Crystals that contain sulfur, calculated effective hole mass and minimum direct gap

The 6 crystals that contain sulfur in the table come with their effective hole mass and minimum direct gap. These are LDA+SOC results from GPAW 26.7.0. Structure relaxation was done separately, with PBE+D3(BJ).

```
crystal            hole mass (mₑ)  minimum direct gap (eV)
HfSnS4 (P-3m1)               0.71                    1.442
MoS2 (P6_3/mmc)              0.70                    1.654
WMoS4 (P-6m2)                0.67                    1.343
ZnSnS2 (Cm)                  0.32                    1.216
MgSnS2 (I4mm)                0.32                    1.123
Ga3InSe2S2 (P3m1)            0.23                    0.709
```

The minimum direct gap ranges from 0.709 eV for Ga3InSe2S2 to 1.654 eV for MoS2. Where the minimum direct gap is larger, the effective hole mass is usually larger too. MoS2 breaks the pattern when set beside HfSnS4. Its minimum direct gap is larger (1.654 eV against 1.442 eV). Its effective hole mass, however, is smaller (0.70 mₑ against 0.71 mₑ).